The table below gathers 9 point defects in crystals that contain barium and gives their change in volume per atom and distance to the site's neighbours, all calculated with MACE-MPA-0 in MACE.

```
crystal	crystal structure	defect	change in volume (%)	mean distance to neighbours (Å)
Ba2MgInGe2	Pmm2	Cd-doped, cell of 24 atoms	0.071	2.705
Ba3ZrSn2O9	P4/mmm	N-doped, cell of 30 atoms	0.332	2.098
Ba2TiTaO6	P4/mmm	8.33% N	0.495	2.017
BaZrO3	cubic perovskite	8.33% N	0.561	2.127
BaNa4N2	I4_1/amd	O-doped, cell of 28 atoms	0.836	2.186
BaEuTi2O6	P4/mmm	16.7% N	1.229	1.944
BaPbS2	R-3m	As-doped, cell of 28 atoms	1.316	3.116
BaSrHf2O6	Cmmm	16.7% N	1.492	2.087
Ba2ScTaO6	P4/mmm	Cl-doped, cell of 40 atoms	2.839	2.434
```

Cd-doped Ba2MgInGe2 has the smallest change in volume per atom in the table (0.071 %), and Cl-doped Ba2ScTaO6 the largest (2.839 %). Knowing the distance to the site's neighbours of a crystal here says little about its change in volume per atom, as the two do not follow each other in any clear way. A near tie in distance to the site's neighbours (2.098 Å for N-doped Ba3ZrSn2O9, 2.087 Å for BaSrHf2O6 with 16.7% N) does not carry over to the change in volume per atom, which is 0.332 % for N-doped Ba3ZrSn2O9 and 1.492 % for BaSrHf2O6 with 16.7% N.